**Crystals of space group R-3c compared by band gaps**

The table lists the band gaps of 6 crystals of space group R-3c, calculated with RPBE in GPAW 26.7.0. Before these calculations, r2SCAN relaxes the crystal structures. The formula alone fixes the mean atomic mass, so it is not a calculated result.

| crystal | band gap (eV) | mean atomic mass (u) |
|---|---|---|
| Al2O3 | 6.37 | 20.39 |
| NbCu5 | 0.00 | 68.44 |
| Y2O3 | 4.73 | 45.16 |
| In2O3 | 1.29 | 55.53 |
| Zr3N2 | 0.00 | 60.34 |
| Cu5W | 0.00 | 83.60 |

Crystals that contain oxygen (3 of them) reach a mean band gap of 4.13 eV, against 0.00 eV for the rest. The table shows a tendency for the band gap to decrease as the mean atomic mass increases. RPBE usually gives band gaps smaller than the measured values.